# On the maximum gap near the Fermi level and maximum atomic spin moment of point defects in crystals that contain oxygen

The following table gives calculated values of the maximum gap near the Fermi level and maximum atomic spin moment for 17 point defects in crystals that contain oxygen. All calculations were carried out with mBJ in VASP. All structures used here had first been relaxed with PBEsol.

| crystal | crystal structure | defect | max. gap near the Fermi level (eV) | max. spin moment of an atom (μB) |
|---|---|---|---|---|
| TiO2 | P4_2/mnm | Ti vacancy, cell of 23 atoms | 0.9 | 0.71 |
| SiGeN2O | Cm | Sb-doped, cell of 30 atoms | 1.7 | 0.24 |
| Y2TaNbO8 | C2 | Nb interstitial, cell of 25 atoms | 2.6 | 0.37 |
| Ta2O5 | Pbam | As-doped, cell of 28 atoms | 2.6 | 0.49 |
| TiSi3O8 | Immm | F-doped, cell of 36 atoms | 2.7 | 0.41 |
| MgTi2NiO6 | R3 | Ti-on-Ni antisite, cell of 40 atoms | 2.9 | 1.78 |
| Al2O3 | C2/m | 8.33% F | 3.1 | 0.10 |
| Zr2HfTiO8 | Pm | H interstitial, cell of 25 atoms | 3.3 | 0.80 |
| Na3ClO | Pm-3m | 25% P | 3.6 | 0.46 |
| Sr2ZrTiO6 | I4/m | 16.7% F | 3.6 | 0.75 |
| Li2TaNbO6 | R3 | Li vacancy (site 1 of 2), cell of 39 atoms | 3.9 | 0.19 |
| Mg3Zn2O5 | C2/m | Zn vacancy, cell of 29 atoms | 4.2 | 0.49 |
| Zr3HfO8 | I-42m | Ta-doped, cell of 24 atoms | 4.3 | 0.79 |
| MgSiO3 | C2/m | Mg vacancy, cell of 29 atoms | 4.6 | 0.69 |
| LiTaO3 | R3c | Zr-doped, cell of 40 atoms | 4.7 | 0.17 |
| ZrHfSi2O8 | I-4m2 | 16.7% Ga | 5.4 | 0.19 |
| Mg2SiGeO6 | R3 | Mg-on-Ge antisite, cell of 40 atoms | 5.9 | 0.26 |

Among the crystals of the table, the Ti-on-Ni antisite in MgTi2NiO6 had the largest maximum atomic spin moment, at 1.78 μB, and Al2O3 with 8.33% F the smallest, at 0.10 μB. Across these crystals, the maximum atomic spin moment did not follow the maximum gap near the Fermi level in any recognisable way. The 5 crystals that contain titanium had a mean maximum atomic spin moment of 0.89 μB, the others one of 0.37 μB.